Outward shift of the neighbours and defect formation energy for a set of point defects in crystals that contain gold

Each row of the table below is one of 19 point defects in crystals that contain gold. The columns give the outward shift of the neighbours and defect formation energy, which we calculated with PBEsol in the unnamed code.

| crystal | crystal structure | defect | mean outward shift of neighbours (Å) | defect formation energy (eV) |
|---|---|---|---|---|
| Ba3Zn2Au2P4 | P-3m1 | Au vacancy, cell of 32 atoms | 0.012 | 0.959 |
| AuSn4 | C2/c | Au vacancy, cell of 29 atoms | -0.176 | 0.923 |
| LiAu2 | CdI2 type | Li vacancy, +1.2% biaxial strain in the (0001) plane, cell of 26 atoms | -0.043 | 1.298 |
| CuAu5Sn6 | P-3m1 | Au vacancy (site 3 of 3), cell of 35 atoms | -0.122 | 0.558 |
| AuO | C2/c | Au vacancy (next to 2 O), cell of 31 atoms | 0.017 | 0.281 |
| Cs4Au6S5 | P31m | Au vacancy, cell of 29 atoms | -0.070 | 1.176 |
| AuPt | P4/mmm | Pt vacancy, cell of 31 atoms | -0.039 | 0.719 |
| AgAu3 | R-3m | Ag vacancy, cell of 31 atoms | -0.020 | 0.775 |
| LaAu | Cmcm | La vacancy, −0.5% biaxial strain in the (001) plane, cell of 23 atoms | 0.108 | 2.680 |
| CaAu5 | F-43m | Ca vacancy, cell of 23 atoms | -0.034 | 3.516 |
| SrAu2O4 | I4_1/a | Au vacancy, cell of 27 atoms | 0.178 | 4.476 |
| Ag2Au7 | P-31m | Ag vacancy, cell of 26 atoms | -0.042 | 0.728 |
| In2Ag3Au3 | Pmm2 | Ag-on-Au antisite (next to 6 Ag and 6 Au), cell of 32 atoms | -0.003 | -0.034 |
| AuPd2 | Immm | Pd-on-Au antisite, cell of 27 atoms | -0.013 | 0.242 |
| AuPd2Te6 | P-31m | Te vacancy, cell of 26 atoms | 0.017 | 1.353 |
| AuSnAs | C2 | Sn-on-As antisite, cell of 36 atoms | 0.141 | 0.317 |
| Sr2Au2AsP | P-6m2 | Au vacancy (next to 3 P), cell of 23 atoms | 0.018 | 0.991 |
| BaCaAu2Sb2 | P-3m1 | Ba vacancy, cell of 23 atoms | -0.019 | 3.703 |
| RbAuIBr2 | P-1 | Au-on-I antisite, cell of 30 atoms | -0.292 | 1.738 |

We also compared the defect formation energy with the outward shift of the neighbours, but in this table the two showed no clear relation. The defect formation energy was highest for the Au vacancy in SrAu2O4 at 4.476 eV and lowest for the Ag-on-Au antisite in In2Ag3Au3 at -0.034 eV.

The defects we considered were neutral. Their energies referred to atoms exchanged with the pure elements.